**Table: formation energy and mean nearest-neighbour distance for crystals that contain silver**

The table below lists the formation energy and mean nearest-neighbour distance of 12 crystals that contain silver, all calculated with PBEsol in VASP 6.6.1.

| crystal | formation energy (eV/atom) | mean nearest-neighbour distance (Å) |
|---|---|---|
| LiAgB2S4 (I-4) | −0.57 | 2.06 |
| AgMo (WC type) | 0.49 | 2.74 |
| In2AgSn (R3m) | 0.05 | 2.88 |
| InAg3 (Cmmm) | 0.07 | 2.81 |
| LiNbAgBiO6 (R3) | −1.59 | 2.04 |
| LiAgSe (P4/mmm) | −0.39 | 2.51 |
| Ba2Ag2SeC (P-6m2) | −0.07 | 2.72 |
| LiCu2Ag2Cl5 (Cm) | −0.68 | 2.35 |
| Al4Ag3 (R3m) | −0.05 | 2.75 |
| Sc2AlAg3O6 (C2/m) | −2.23 | 1.99 |
| RbAgF3 (I4/mcm) | −1.88 | 2.33 |
| LiAgF2 (R-3m) | −1.95 | 2.02 |

There is a rough trend that the mean nearest-neighbour distance is larger where the formation energy is higher. AgMo and In2AgSn do not follow this. The formation energy of AgMo is higher (0.49 eV/atom versus 0.05 eV/atom), but its mean nearest-neighbour distance of 2.74 Å is smaller than the 2.88 Å of In2AgSn. In terms of mean nearest-neighbour distance, Sc2AlAg3O6 sits at the low end with 1.99 Å and In2AgSn at the high end with 2.88 Å.